The table lists the longitudinal speed of sound and band gap of 11 crystals of four elements. All values were calculated with PBE in VASP 6.6.1.

<table>
<tr><th>crystal</th><th>longitudinal speed of sound (km/s)</th><th>band gap (eV)</th></tr>
<tr><td>Li2HfWO6 (R3)</td><td>5.66</td><td>3.077</td></tr>
<tr><td>In2SiGeO7 (Cm)</td><td>6.18</td><td>2.240</td></tr>
<tr><td>ZrHfGeO6 (P3m1)</td><td>6.47</td><td>2.050</td></tr>
<tr><td>Mg2ZnCdO4 (Amm2)</td><td>5.77</td><td>1.502</td></tr>
<tr><td>Al3InAs3P (Pmm2)</td><td>5.46</td><td>1.375</td></tr>
<tr><td>AlGaInP3 (Imm2)</td><td>5.85</td><td>1.358</td></tr>
<tr><td>Sr2ScNbO6 (P4/mmm)</td><td>7.24</td><td>0.805</td></tr>
<tr><td>Al4Sb2AsP (P-42m)</td><td>5.39</td><td>0.647</td></tr>
<tr><td>Al2Ga2Sb3As (Pm)</td><td>4.45</td><td>0.234</td></tr>
<tr><td>Sr6SnPbO2 (Fm-3m)</td><td>4.13</td><td>0.000</td></tr>
<tr><td>ZnCd4TeSe4 (R3m)</td><td>3.46</td><td>0.000</td></tr>
</table>

Sorting by longitudinal speed of sound roughly sorts by band gap too. Crystals with a higher longitudinal speed of sound mostly have a larger band gap. Compare Sr2ScNbO6 and Li2HfWO6. Sr2ScNbO6 has the higher longitudinal speed of sound, 7.24 km/s against 5.66 km/s. But its band gap is smaller, 0.805 eV against 3.077 eV. A similar longitudinal speed of sound does not mean a similar band gap. Li2HfWO6 and Mg2ZnCdO4 have 5.66 km/s and 5.77 km/s, but 3.077 eV and 1.502 eV. For the 6 crystals that contain oxygen, the longitudinal speed of sound averages 5.91 km/s. For the remaining crystals it averages 4.92 km/s.